Crystals of space group I-42d that contain nitrogen, band gaps

Table of band gaps, calculated with LAK in VASP, covering 6 crystals of space group I-42d that contain nitrogen. These calculations use geometries relaxed earlier with PBE. The mean atomic mass is not a calculated result but follows from the formula.

```json
[
  {"crystal": "ZrSi2N4", "mean atomic mass (u)": 29, "band gap (eV)": 3.391},
  {"crystal": "HfSi2N4", "mean atomic mass (u)": 42, "band gap (eV)": 3.584},
  {"crystal": "MgHfN2", "mean atomic mass (u)": 58, "band gap (eV)": 3.202},
  {"crystal": "Si2PbN4", "mean atomic mass (u)": 46, "band gap (eV)": 1.294},
  {"crystal": "Ge2SiN4", "mean atomic mass (u)": 33, "band gap (eV)": 3.275},
  {"crystal": "Hf2SiN4", "mean atomic mass (u)": 63, "band gap (eV)": 2.209}
]
```

Range of band gap: from 1.294 eV for Si2PbN4 up to 3.584 eV for HfSi2N4. The band gap broadly runs against the mean atomic mass: a higher mean atomic mass usually comes with a smaller band gap. HfSi2N4 goes against this: its mean atomic mass is higher than that of ZrSi2N4 (42 u against 29 u), yet its band gap of 3.584 eV is larger than the 3.391 eV of ZrSi2N4.